## Change in volume per atom, distance to the site's neighbours and substitution energy of point defects in crystals that contain magnesium

Listed below are the change in volume per atom, distance to the site's neighbours and substitution energy of 7 point defects in crystals that contain magnesium. All values were obtained from calculations with PET-MAD-S 1.6+D3(BJ) in UPET 0.3.1.

| crystal | crystal structure | defect | change in volume (%) | mean distance to neighbours (Å) | substitution energy (eV) |
|---|---|---|---|---|---|
| MgH2SeO5 | C2/c | S-doped, cell of 36 atoms | −2.06 | 1.48 | −3.506 |
| MgTa2O6 | P4_2/mnm | Ti-doped, cell of 36 atoms | −0.26 | 1.97 | 1.696 |
| MgZnO2 | Amm2 | Sb-doped, cell of 24 atoms | 7.07 | 2.28 | 4.699 |
| MgCd4Te2Se3 | Cm | Li-doped, cell of 30 atoms | −1.40 | 2.58 | −0.651 |
| Mg3Zn3SeS5 | P3m1 | Au-doped, cell of 36 atoms | 0.72 | 2.52 | 2.840 |
| Mg2SO | P4/mmm | N-doped, +0.5% biaxial strain in the (001) plane, cell of 32 atoms | −1.58 | 2.15 | 1.878 |
| MgGeAs2 | I-42d | Ga-doped, cell of 32 atoms | −0.25 | 2.44 | −0.420 |

A higher substitution energy tends to go with a larger change in volume per atom in this table. N-doped Mg2SO and Ga-doped MgGeAs2 run against this tendency. Although N-doped Mg2SO has the higher substitution energy (1.878 eV, compared with −0.420 eV for Ga-doped MgGeAs2), its change in volume per atom of −1.58 % is smaller than the −0.25 % of Ga-doped MgGeAs2.

All defects were treated as neutral. Their energies are given for atoms exchanged with the pure elements.